What follows is a table of 19 crystals of space group Pmm2. The minimum direct gaps in it were calculated at the r2SCAN level with GPAW. Before these calculations, the structures had been relaxed with a different method, PBEsol. Unlike the other columns, the mean atomic mass is simply worked out from the formula.

```
crystal     mean atomic mass (u)  minimum direct gap (eV)
AlGa7Sb8                   93.07                     0.60
MgZn5Te6                   93.07                     2.01
Al4Bi2SbP                  84.83                     0.66
AlInSbAs                   84.62                     0.62
BaHf2PbO6                  79.75                     4.24
AlInSbP                    73.63                     0.65
Zn4TeSe2S                  72.39                     1.58
MgZn5Se6                   68.75                     2.10
GaIn3P4                    67.26                     1.25
ZrTiPb2O6                  64.95                     2.68
BaZr2PbO6                  62.30                     4.14
AlInAsP                    61.92                     1.60
YAgSO                      61.21                     1.40
Ti2InTlS6                  60.73                     0.58
AlGa5As3P3                 57.77                     1.70
Ti2AlTlS6                  51.95                     1.28
Al2Ga4AsP5                 46.89                     1.89
KYSO                       44.02                     2.05
Al3BAs2P2                  37.94                     0.91
```

- If you sort by minimum direct gap, BaHf2PbO6 comes out on top with 4.24 eV and Ti2InTlS6 at the bottom with 0.58 eV.
- There is no clear trend linking mean atomic mass and minimum direct gap among the entries here.
- The mean atomic mass hardly separates BaZr2PbO6 (62.30 u) from YAgSO (61.21 u), but the minimum direct gap does: 4.14 eV for the first and 1.40 eV for the second.
- If you take the 3 entries that contain lead, their minimum direct gap averages 3.69 eV. For the others the average is 1.30 eV.